Single layers that contain selenium: electron affinity and band gap

The table lists the electron affinity and band gap of 12 single layers that contain selenium, calculated with WC in SIESTA 5.4.2. Structural relaxation was done beforehand with PBEsol, a different method from that of the calculations themselves.

| crystal | electron affinity (eV) | band gap (eV) |
|---|---|---|
| WSe2 | 3.5 | 1.759 |
| W3MoSe8 | 3.7 | 1.667 |
| WMoSe4 | 3.8 | 1.626 |
| MoSe2 | 3.9 | 1.603 |
| WMo3Se8 | 3.8 | 1.601 |
| Bi2Sb2Te2SeS3 | 4.9 | 1.052 |
| BiSbTeSeS | 4.8 | 1.016 |
| BiSbTeSe2 | 4.8 | 0.908 |
| Sn3Se4S2 | 5.2 | 0.884 |
| GeSn2Se4S2 | 5.4 | 0.559 |
| Ge3Sn3Se8S4 | 5.4 | 0.388 |
| Ge5SnSe8S4 | 5.5 | 0.170 |

The band gap ranges from 0.170 eV for Ge5SnSe8S4 to 1.759 eV for WSe2. The band gap and the electron affinity broadly move in opposite directions: where the band gap is larger, the electron affinity is mostly smaller. The trend does not hold everywhere. Compared with BiSbTeSe2, Bi2Sb2Te2SeS3 has a larger band gap (1.052 eV against 0.908 eV), but its electron affinity is larger (4.9 eV against 4.8 eV). The 3 crystals that contain germanium have a mean band gap of 0.372 eV, compared with 1.346 eV for the others.